# Table of shear modulus, transverse speed of sound, maximum zone-centre phonon frequency without LO shift and formation energy for crystals that contain cadmium

Calculated values of shear modulus, transverse speed of sound, maximum zone-centre phonon frequency without LO shift and formation energy are given below for 9 crystals that contain cadmium. All calculations were performed with PBEsol+D3(BJ) in SIESTA 5.4.2.

\begin{tabular}{lrrrrr}
\hline
crystal & structure & shear modulus (GPa) & transverse speed of sound (km/s) & max. phonon at Γ, no LO shift (cm⁻¹) & formation energy (eV/atom) \\
\hline
CdSnO3 & R32 & 50.9 & 2.663 & 620.3 & -1.5121 \\
Zn4CdSe3S2 & I-4m2 & 26.2 & 2.269 & 320.7 & -0.5885 \\
NaCdF3 & cubic perovskite & 17.4 & 2.110 & 492.4 & -2.3189 \\
Li2CdSnS4 & I-42m & 15.0 & 2.036 & 449.6 & -1.0304 \\
Mg4CdSe3S2 & I-4m2 & 14.8 & 2.084 & 381.1 & -1.1740 \\
MgCd3Se2S2 & R3m & 14.7 & 1.755 & 328.4 & -0.7644 \\
MgCd4Se5 & I-4m2 & 14.0 & 1.632 & 315.2 & -0.6291 \\
Cd4HgSe5 & I-4m2 & 13.3 & 1.469 & 211.4 & -0.4194 \\
Cd3HgSe2S2 & Pmm2 & 12.1 & 1.413 & 291.1 & -0.4886 \\
\hline
\end{tabular}

At the top of the range in shear modulus stands CdSnO3 with 50.9 GPa. At the bottom stands Cd3HgSe2S2 with 12.1 GPa. Where the transverse speed of sound is higher, the shear modulus is usually higher too. One exception is given by Mg4CdSe3S2 and Li2CdSnS4, with values of transverse speed of sound of 2.084 km/s and 2.036 km/s and values of shear modulus of 14.8 GPa and 15.0 GPa. Here the crystal with the higher transverse speed of sound, Mg4CdSe3S2, has the lower shear modulus.